We report the density, elastic constant C12 and elastic constant C11 of 10 crystals that contain silicon, calculated at the PET-OMat-S level with UPET.

```
crystal               density (g/cm³)  C12 (GPa)  C11 (GPa)
Sc2MnSiN4 (P-6m2)               4.097      216.8      103.1
PdSiC (half-Heusler)            5.988      177.2       59.5
MnCo2RuSi2 (P-3m1)              7.787      152.7      362.1
SiC2 (P3m1)                     3.204      132.8      500.1
La2NiSiO6 (P4/mmm)              6.785       98.8      303.5
Si6GeC7 (R3m)                   3.599       96.2      460.4
Mg4TiSiO8 (P3m1)                3.175       75.6      144.1
TiWSi2 (R-3m)                   7.417       73.5      199.7
LaCoPtSi2 (I-4m2)               8.613       57.0      189.0
Si2PbC3 (I-4m2)                 6.471       30.7      359.9
```

LaCoPtSi2 shows the highest density of the set (8.613 g/cm³). At the other end lies Mg4TiSiO8, with 3.175 g/cm³. Comparison of the elastic constant C12 with the density reveals no consistent trend across these crystals.